**Minimum direct gap and formation energy of crystals that contain scandium**

We look at 7 crystals that contain scandium. The table gives their minimum direct gap and formation energy. The values were calculated in CP2K 2026.2 with PBE.

| crystal | structure | minimum direct gap (eV) | formation energy (eV/atom) |
|---|---|---|---|
| Sr2ScSbO6 | I4/m | 3.306 | −2.5731 |
| ScInO3 | R3c | 2.583 | −2.5000 |
| ScGaInN3 | Imm2 | 1.151 | −0.5007 |
| ScGa2InN4 | R3m | 1.456 | −0.3286 |
| La2LuScO6 | Cm | 3.285 | −3.3897 |
| Sc3GaN4 | C2/m | 1.313 | −1.4665 |
| ScAl2InN4 | P2/m | 1.914 | −0.8983 |

As a rule, the formation energy is lower in the crystals whose minimum direct gap is larger. The rule is not strict. Not every pair follows the trend. Take Sr2ScSbO6 and La2LuScO6, with a minimum direct gap of 3.306 eV and 3.285 eV. The formation energy values are −2.5731 eV/atom and −3.3897 eV/atom. So the formation energy of Sr2ScSbO6 is higher, against the trend.

Whether all of these crystals can be made is not shown by calculations of this kind. Some exist only on paper.